## Young's modulus and elastic constant C13 in crystals that contain arsenic

Below are 14 crystals that contain arsenic. For each, the Young's modulus and elastic constant C13 are given. The values come from AM05 calculations in SIESTA 5.4.2.

```
crystal     structure  Young's modulus (GPa)  C13 (GPa)
CsMg4As2P      P4/mmm                   51.2      10.16
MoSiAs         P4/nmm                  233.1     118.16
AlGaSbAs         P3m1                   88.4      27.38
BAsO4             I-4                   96.7      47.78
AlGaInAs3        P3m1                   90.5      32.88
NbAs           I4_1md                  243.0     122.37
GaAlAs2         P-4m2                  105.1      50.22
RbMg4As2P      P4/mmm                   38.0       5.92
GaAs         wurtzite                  104.3      27.22
MgZr2As3Cl     P4/mmm                  116.1      25.69
MgSn2As2         R-3m                   75.2      33.63
AlGaIn2As4      P-42m                   84.6      45.47
GaAlAs2           R3m                  104.8      33.87
Al4AsP3         P-4m2                  112.7      59.20
```

The Young's modulus and the elastic constant C13 tend to rise together. A higher Young's modulus usually comes with a higher elastic constant C13. Not every pair fits. For MgZr2As3Cl the Young's modulus is 116.1 GPa and the elastic constant C13 is 25.69 GPa. For AlGaIn2As4 they are 84.6 GPa and 45.47 GPa. The elastic constant C13 of MgZr2As3Cl is lower, although its Young's modulus is higher. GaAs and MgSn2As2 form a further exception. With 104.3 GPa, GaAs has a higher Young's modulus than MgSn2As2 with 75.2 GPa. But the elastic constant C13 of GaAs is lower: 27.22 GPa for GaAs, 33.63 GPa for MgSn2As2. Of the crystals listed, 4 contain magnesium. Mean elastic constant C13: 18.85 GPa. Mean for the remainder: 56.45 GPa. Of all entries, NbAs has the highest elastic constant C13: 122.37 GPa. At the other end is RbMg4As2P, with 5.92 GPa.